The following data cover 20 crystals that contain selenium. For each, the table gives the Young's modulus, formation energy and volume per atom, calculated with PET-MAD-S 1.6 in UPET 0.3.1.

```
crystal                 Young's modulus (GPa)  formation energy (eV/atom)  volume per atom (Å³)
HgSe2 (Pa-3)                            27.34                     -0.0988                  26.1
Hg3SeS2 (I-4m2)                         34.64                     -0.2331                  27.3
Tl5CuSe8 (P-42m)                        37.93                     -0.2753                  29.4
Cu2HgSnSe4 (I-4)                        52.29                     -0.3255                  24.7
Cu2HgSiSe3S (Cm)                        67.64                     -0.3917                  21.7
Zn3Hg3Te5Se (P3m1)                      45.92                     -0.3966                  31.0
Be3Cd4Te6Se (R3m)                       50.78                     -0.4913                  28.7
MgHg2Te2Se (P3m1)                       25.03                     -0.5358                  32.8
CdPbTeSe (R3m)                          47.34                     -0.5564                  28.7
MgZn3Cd2Hg2Se8 (Cm)                     52.00                     -0.7518                  26.3
MgZn3Hg2Se6 (Cm)                        55.58                     -0.7538                  25.4
CdSe (wurtzite)                         43.63                     -0.7636                  28.8
MgCd2HgSe4 (Cm)                         42.04                     -0.8091                  28.4
KSbSe2 (P2/c)                           16.75                     -0.8297                  33.2
TiMoSe4 (Imma)                         108.01                     -0.8314                  21.2
Zn6Se5S (Cm)                            76.01                     -0.8884                  22.2
Zn3Cd2SeS4 (Cm)                         66.10                     -0.9099                  22.3
Mg4Ga2Ag2Se7S (Pm)                      46.94                     -1.0185                  25.2
Al4Cd2Se3S5 (Cm)                        86.21                     -1.0662                  20.7
NaSc2AgTe2Se2 (P4/mmm)                  84.06                     -1.1869                  24.2
```

Of the crystals listed, TiMoSe4 has the highest Young's modulus, at 108.01 GPa, and KSbSe2 has the lowest Young's modulus, at 16.75 GPa. The volume per atom and the Young's modulus tend to run in opposite directions here. Where the volume per atom is larger, the Young's modulus is mostly lower. One exception is Zn3Hg3Te5Se. Its volume per atom is larger than that of HgSe2 (31.0 Å³ against 26.1 Å³), yet its Young's modulus is higher (45.92 GPa against 27.34 GPa).